The volume per atom, Poisson's ratio, elastic constant C12 and Debye temperature of 13 crystals that contain magnesium fill the table below. None of these numbers is measured. UPET computes them all with PET-OMat-S.

| crystal | structure | volume per atom (Å³) | Poisson's ratio | C12 (GPa) | elastic Debye temperature (K) |
|---|---|---|---|---|---|
| MgCdCu2O4 | R3m | 13.0 | 0.40 | 93 | 310.92 |
| Mg2Fe3Co3C2 | P4mm | 10.9 | 0.24 | 68 | 578.89 |
| Mg2Pt | P6_222 | 19.1 | 0.32 | 56 | 265.03 |
| Mg3P2 | P-3m1 | 19.6 | 0.31 | 52 | 420.40 |
| MgScTlAg | F-43m | 21.0 | 0.31 | 52 | 226.14 |
| Mg2Co | CdI2 type | 17.1 | 0.38 | 51 | 262.23 |
| MgCd2HgS4 | I-42m | 25.5 | 0.35 | 46 | 220.94 |
| MgHfSe3 | R-3 | 24.3 | 0.32 | 46 | 235.62 |
| Mg4Cd4Se3S5 | R3m | 26.0 | 0.35 | 42 | 238.47 |
| Mg4TeSeS2 | P3m1 | 26.6 | 0.35 | 37 | 259.10 |
| MgBe3Te4 | P-43m | 25.6 | 0.27 | 35 | 265.60 |
| Mg2TeSe | R3m | 30.6 | 0.35 | 30 | 208.54 |
| MgCd3Te4 | P-43m | 35.9 | 0.34 | 30 | 158.99 |

Crystals with a higher Debye temperature mostly have a smaller volume per atom. With a Debye temperature of 259.10 K, Mg4TeSeS2 outranks MgScTlAg at 226.14 K. Its volume per atom, however, comes out larger: 26.6 Å³ for Mg4TeSeS2 against 21.0 Å³ for MgScTlAg. Mg3P2 likewise defies the tendency when set against Mg2Co. Its Debye temperature reaches 420.40 K, while Mg2Co stops at 262.23 K. Yet the volume per atom of Mg3P2, 19.6 Å³, is larger than that of Mg2Co, 17.1 Å³. The highest Debye temperature belongs to Mg2Fe3Co3C2 (578.89 K) and the lowest to MgCd3Te4 (158.99 K).